Calculated elastic constant C11, estimated Vickers hardness, elastic constant C44 and lattice parameter a for crystals of space group I-42m

I ran PET-OMAD-S calculations in UPET for 6 crystals of space group I-42m and collected their elastic constant C11, estimated Vickers hardness, elastic constant C44 and lattice parameter a in the table below.

```
crystal   C11 (GPa)  estimated Vickers hardness (GPa)  C44 (GPa)  a (Å)
Al4AsP3         115                               6.2       53.6  5.520
Al3GaSb4         74                               4.3       37.1  6.143
Ga4AsP3         112                               6.5       56.5  5.493
In4AsP3          88                               4.5       40.8  5.932
Al3InP4         112                               5.7       49.6  5.568
Al4Sb3As         83                               4.6       39.5  6.035
```

I see a tendency for the estimated Vickers hardness to follow the elastic constant C44: where the elastic constant C44 is higher, the estimated Vickers hardness is mostly higher too. An example against the trend: In4AsP3 has a higher elastic constant C44 than Al4Sb3As, 40.8 GPa compared with 39.5 GPa, and still a lower estimated Vickers hardness, 4.5 GPa compared with 4.6 GPa. The series Al4AsP3 6.2 GPa, Ga4AsP3 6.5 GPa, In4AsP3 4.5 GPa changes one element down a group of the periodic table, yet the estimated Vickers hardness goes up at some steps and down at others. Of all entries, Ga4AsP3 shows the highest estimated Vickers hardness (6.5 GPa), while Al3GaSb4 shows the lowest estimated Vickers hardness (4.3 GPa).